The electron affinity, ionisation energy and minimum direct gap of 6 films with (0001) faces have been calculated with r2SCAN+D4, using VASP. The results are collected in the following table. Before the values were calculated, the structures were relaxed with PBEsol.

| crystal | crystal structure | film | electron affinity (eV) | ionisation energy (eV) | minimum direct gap (eV) |
|---|---|---|---|---|---|
| LaCl3(0001) | P6_3/m | 10.8 Å | 2.759 | 7.2 | 4.496 |
| Si3N4(0001) | P6_3/m | 7.3 Å | 3.644 | 6.0 | 2.358 |
| Al2O3(0001) | R-3c | 4.3 Å | 1.755 | 5.8 | 4.081 |
| Rb3Sb(0001) | P6_3/mmc | 22.3 Å | 1.554 | 2.1 | 0.703 |
| In2O3(0001) | R-3c | 9.7 Å | 4.815 | 6.8 | 1.963 |
| SiO2(0001) | P3_221 | 9.1 Å | 4.406 | 8.7 | 4.383 |

Crystals with a larger minimum direct gap tend to have a higher ionisation energy as well. This tendency is not followed by Al2O3(0001) and In2O3(0001). Although Al2O3(0001) has the larger minimum direct gap (4.081 eV, compared with 1.963 eV for In2O3(0001)), its ionisation energy of 5.8 eV is lower than the 6.8 eV of In2O3(0001). Of all entries, LaCl3(0001) has the largest minimum direct gap, at 4.496 eV, while Rb3Sb(0001) has the smallest, at 0.703 eV.